**Crystals that contain magnesium: mean nearest-neighbour distance, density and formation energy**

The mean nearest-neighbour distance, density and formation energy of 17 crystals that contain magnesium were computed with MACE-MPA-0+D3(BJ) in MACE. The table collects the results. The mean atomic mass is not a calculated result. It follows from the formula.

```
crystal	structure	mean nearest-neighbour distance (Å)	density (g/cm³)	formation energy (eV/atom)	mean atomic mass (u)
Mg3As2	Pn-3m	2.6686	3.16	-0.45	44.55
MgSnO3	R-3	2.0507	5.54	-2.35	38.20
Mg2TeSe	R-3m	2.7912	4.71	-1.05	63.80
Mg4TiSiO8	F-43m	1.8421	3.54	-3.04	21.51
CaMgO2	R-3m	2.2192	3.49	-3.03	24.10
Mg2As2O7	C2/m	1.7698	3.88	-2.06	28.22
SrMg2O3	Immm	2.1258	4.17	-2.92	30.70
MgAl2SnO6	R32	1.9161	5.04	-2.63	29.30
Ca3MgSi2	Pn-3m	2.9785	2.05	-0.35	33.45
MgZn2O3	P6_3mc	1.9822	4.66	-2.00	33.84
MgAl4CdO8	F-43m	1.9434	4.38	-2.91	26.62
MgZn3O4	Pm	1.9815	4.89	-1.89	35.56
Mg5Te3Se2	Cm	2.6313	3.67	-0.98	66.23
MgZnGa4O8	F-43m	1.9885	5.57	-2.19	35.47
Mg2ZrGeO6	Pmm2	1.9080	3.95	-2.51	30.85
Mg2Zn3HgO6	C2	1.9971	5.83	-1.78	45.11
Mg2Zn2SiSnO8	Imm2	1.8864	5.01	-2.29	32.44
```

At −0.35 eV/atom, the formation energy of Ca3MgSi2 is the highest in the set. The formation energy of Mg4TiSiO8 is the lowest, at −3.04 eV/atom. The formation energy tends to be higher in crystals whose mean atomic mass is higher.

The tendency does not hold for MgSnO3 and Ca3MgSi2. Although the mean atomic mass of MgSnO3 is higher (38.20 u against 33.45 u), its formation energy is lower (−2.35 eV/atom against −0.35 eV/atom). Mg3As2 and Mg2Zn3HgO6 are close in mean atomic mass (44.55 u, 45.11 u) but not in formation energy (−0.45 eV/atom, −1.78 eV/atom).